**Computed distance to the site's neighbours, gap between filled and empty levels and change in volume per atom for tellurium-doped crystals that contain oxygen**

For 12 tellurium-doped crystals that contain oxygen, the distance to the site's neighbours, gap between filled and empty levels and change in volume per atom were calculated with r2SCAN in VASP and are given below.

| crystal | crystal structure | defect | mean distance to neighbours (Å) | gap between filled and empty levels (eV) | change in volume (%) |
|---|---|---|---|---|---|
| MgWO4 | P2/c | Te-doped, cell of 24 atoms | 1.94 | 3.5 | 0.03 |
| WPbO4 | P2_13 | Te-doped, cell of 24 atoms | 1.82 | 3.2 | 0.46 |
| GeO2 | Pbcn | Te-doped, cell of 24 atoms | 2.10 | 1.6 | 6.60 |
| WO3 | P4/nmm | Te-doped, cell of 32 atoms | 1.90 | 1.3 | -1.43 |
| Al2O3 | R-3c | Te-doped, cell of 40 atoms | 2.28 | 1.2 | 4.47 |
| SnO2 | P4_2/mnm | Te-doped, cell of 24 atoms | 2.14 | 1.2 | 2.35 |
| ThSeO | P4/nmm | Te-doped, cell of 24 atoms | 3.33 | 1.1 | 2.00 |
| SrTiO3 | cubic perovskite | Te-doped, cell of 35 atoms | 2.10 | 1.0 | 3.77 |
| CsClO3 | R3m | Te-doped, cell of 35 atoms | 1.84 | 0.9 | 1.70 |
| CaH2CClO3 | C2/m | Te-doped, cell of 32 atoms | 2.33 | 0.7 | 4.04 |
| Sr4As2O | I4/mmm | Te-doped, cell of 35 atoms | 3.49 | 0.0 | 0.93 |
| LaClO | P4/nmm | Te-doped, cell of 24 atoms | 3.63 | 0.0 | 4.46 |

Te-doped LaClO has the largest distance to the site's neighbours in the table (3.63 Å), and Te-doped WPbO4 has the smallest distance to the site's neighbours (1.82 Å). Where the distance to the site's neighbours is larger, the gap between filled and empty levels is usually smaller. Te-doped GeO2 has a larger distance to the site's neighbours than Te-doped CsClO3, 2.10 Å against 1.84 Å, but a larger gap between filled and empty levels, 1.6 eV against 0.9 eV. This runs against the trend. Te-doped Al2O3 versus Te-doped SrTiO3 is a further counterexample: the distance to the site's neighbours is larger for Te-doped Al2O3 (2.28 Å against 2.10 Å), whereas the gap between filled and empty levels is larger for Te-doped Al2O3 (1.2 eV against 1.0 eV). A similar distance to the site's neighbours does not imply a similar gap between filled and empty levels: Te-doped WPbO4 has 1.82 Å and 3.2 eV, Te-doped CsClO3 has 1.84 Å and 0.9 eV.